Density and minimum optical phonon frequency of crystals that contain antimony

This table gives calculated density and minimum optical phonon frequency for 7 crystals that contain antimony. The method is PBE, and the calculations were done in GPAW. The mean atomic mass is not a calculated result. It follows from the chemical formula.

| crystal | structure | mean atomic mass (u) | density (g/cm³) | min. optical phonon at Γ (cm⁻¹) |
|---|---|---|---|---|
| KNa2SbBr6 | P4/m | 68.63 | 3.006 | -107.2 |
| InAlSb2 | P3m1 | 96.33 | 4.863 | 37.1 |
| AgSbTeSe | P3m1 | 109.05 | 6.757 | 41.6 |
| SnSb | P4/mmm | 120.23 | 6.778 | 19.0 |
| TlSbTe2 | R-3m | 145.34 | 7.004 | 37.8 |
| V3Sb | Pm-3n | 68.65 | 7.588 | 104.0 |
| ZrCoSb | half-Heusler | 90.64 | 7.996 | 199.3 |

Crystals with a higher density tend to have a higher minimum optical phonon frequency as well. Compare SnSb with InAlSb2. With 6.778 g/cm³ against 4.863 g/cm³, SnSb has the higher density. Its minimum optical phonon frequency, however, is lower, at 19.0 cm⁻¹ against 37.1 cm⁻¹. The minimum optical phonon frequency ranges from -107.2 cm⁻¹ for KNa2SbBr6 to 199.3 cm⁻¹ for ZrCoSb. The table lists phonon frequencies. Any negative entry marks an imaginary frequency, and so a structure that is not stable in this form.